# Crystals of space group P4/mmm that contain iridium: calculated elastic constant C44, bulk modulus, formation energy and shear modulus

The following table gathers calculated values of the elastic constant C44, bulk modulus, formation energy and shear modulus for 11 crystals of space group P4/mmm that contain iridium. All of them come from MACE-MPA-0 calculations carried out in MACE 0.3.16.

| crystal | C44 (GPa) | bulk modulus (GPa) | formation energy (eV/atom) | shear modulus (GPa) |
|---|---|---|---|---|
| IrRu | 294 | 392 | -0.016 | 249.1 |
| FePtIr6 | 207 | 343 | 0.020 | 180.3 |
| TaIr2W | 142 | 317 | -0.434 | 148.8 |
| TaAlIr2 | 126 | 272 | -0.815 | 124.6 |
| Al2RhIr | 125 | 231 | -1.031 | 108.1 |
| AlInIr6 | 134 | 265 | -0.117 | 103.9 |
| TiTaIr2 | 87 | 267 | -0.722 | 93.2 |
| FeNi4Ir2Ge | 124 | 221 | -0.110 | 89.0 |
| Al2Ir | 63 | 162 | -0.676 | 75.3 |
| Nb4Cu3Ir | 93 | 190 | -0.085 | 49.0 |
| Ti2CuIr | 75 | 154 | -0.462 | 29.8 |

As a rule, crystals with a higher elastic constant C44 also tend to have a higher shear modulus, though the tendency is not strict. One exception is AlInIr6: its elastic constant C44 of 134 GPa is higher than that of TaAlIr2 (126 GPa), but its shear modulus, 103.9 GPa, is lower than the 124.6 GPa of TaAlIr2. Of the crystals in the table, IrRu has the highest elastic constant C44, at 294 GPa, and Al2Ir the lowest, at 63 GPa.